We calculated the band gap and effective electron mass of 6 crystals of space group I-4m2 with PBE in CP2K, and the results are listed below. The atomic positions and cell shapes were relaxed in advance, using LDA. The mean atomic mass is fixed by the formula, so it is not a calculated result like the rest.

| crystal | mean atomic mass (u) | band gap (eV) | electron mass (mₑ) |
|---|---|---|---|
| HfSiGeSnO8 | 44 | 2.6 | 0.3 |
| Mg2CdHg2S5 | 72 | 1.0 | 0.1 |
| TaAlGe2O8 | 40 | 4.0 | 0.4 |
| Zn4CdTe5 | 101 | 1.3 | 0.1 |
| TaAlSiGeO8 | 36 | 3.9 | 1.0 |
| Mg2CdHg2Te5 | 120 | 0.7 | 0.1 |

If we split the table, the 3 crystals that contain germanium come to a mean effective electron mass of 0.6 mₑ, against 0.1 mₑ for all others. If you sort the crystals by mean atomic mass, the effective electron mass generally falls as you go, if not at every single step.